## Crystals that contain aluminium, minimum optical phonon frequency, longitudinal speed of sound, Poisson's ratio and Debye temperature

For 10 crystals that contain aluminium I calculated the minimum optical phonon frequency, longitudinal speed of sound, Poisson's ratio and Debye temperature with PBEsol, running the calculations in VASP 6.6.1. The table lists the results.

| crystal | structure | min. optical phonon at Γ (cm⁻¹) | longitudinal speed of sound (km/s) | Poisson's ratio | elastic Debye temperature (K) |
|---|---|---|---|---|---|
| Al2CdS4 | I-4 | 86.8 | 4.724 | 0.27 | 313.2 |
| BaAlSi | P-6m2 | 114.5 | 5.115 | 0.20 | 344.2 |
| KAlSi | half-Heusler | 225.8 | 5.245 | 0.32 | 307.6 |
| Al4SbAs3 | P3m1 | 44.1 | 5.391 | 0.28 | 342.1 |
| Al4Sb2AsP | I-42m | 80.1 | 5.414 | 0.27 | 341.2 |
| ZrAl | P4/mmm | 239.0 | 6.017 | 0.27 | 418.3 |
| Sc2AlCo | P4/mmm | 152.9 | 6.079 | 0.28 | 433.5 |
| Al2TeC | I-42d | 107.0 | 6.148 | 0.27 | 434.7 |
| AlInO3 | R-3c | −139.0 | 6.867 | 0.33 | 539.0 |
| Sc3Al2InN6 | Cm | 137.2 | 8.894 | 0.23 | 791.4 |

Of all the crystals here, ZrAl has the highest minimum optical phonon frequency (239.0 cm⁻¹) and AlInO3 the lowest minimum optical phonon frequency (−139.0 cm⁻¹). The Poisson's ratio and the minimum optical phonon frequency appear unrelated in this set of crystals.

If a phonon frequency below is negative, read it as imaginary. The structure is then not stable in this form.